Calculated densities of states near the Fermi level of crystals that contain vanadium

The 8 crystals that contain vanadium below are listed with their densities of states near the Fermi level, computed by LDA in VASP. Structures: relaxed with r2SCAN prior to these calculations. The mean atomic mass is fixed by the formula and does not depend on the calculations.

<table>
<tr><th>crystal</th><th>structure</th><th>DOS within 0.2 eV of the Fermi level (states/eV per atom)</th><th>mean atomic mass (u)</th></tr>
<tr><td>Ta2VCN2</td><td>Pm</td><td>0.284</td><td>75.5</td></tr>
<tr><td>VWO5</td><td>I4mm</td><td>0.315</td><td>45.0</td></tr>
<tr><td>HfVSi</td><td>P4/nmm</td><td>0.460</td><td>85.8</td></tr>
<tr><td>ZrV3CN3</td><td>Amm2</td><td>0.465</td><td>37.3</td></tr>
<tr><td>Ti2VMoN2</td><td>Imm2</td><td>0.733</td><td>45.1</td></tr>
<tr><td>ZrV2N3</td><td>P-3m1</td><td>0.734</td><td>39.2</td></tr>
<tr><td>V5Sn</td><td>Cmmm</td><td>0.965</td><td>62.2</td></tr>
<tr><td>TaV6</td><td>I4/mmm</td><td>1.685</td><td>69.5</td></tr>
</table>

Extremes of density of states near the Fermi level: maximum 1.685 states/eV per atom (TaV6), minimum 0.284 states/eV per atom (Ta2VCN2). Within this set, the mean atomic mass gives no useful indication of the density of states near the Fermi level.